# Table of lattice parameter a and density of states near the Fermi level for crystals of space group P4/nmm that contain arsenic

For 11 crystals of space group P4/nmm that contain arsenic, the lattice parameter a and density of states near the Fermi level were calculated with r2SCAN, using VASP, and are given below.

```
crystal	a (Å)	DOS within 0.2 eV of the Fermi level (states/eV per atom)
TaSiAs	3.502	0.24
ThAs2	4.106	0.32
YCuAs2	3.887	0.23
CaFeAsF	3.858	0.46
LiCoAs	3.708	0.66
Cu2As	3.779	0.32
LaRh2As2	4.326	0.64
ZrCuSiAs	3.651	0.16
MoSiAs	3.461	0.54
Co2As	3.571	0.64
ZnSbAsO	3.895	0.10
```

Of the crystals in the table, LiCoAs had the highest density of states near the Fermi level, at 0.66 states/eV per atom, and ZnSbAsO the lowest, at 0.10 states/eV per atom. The lattice parameter a and the density of states near the Fermi level appeared unrelated across the table.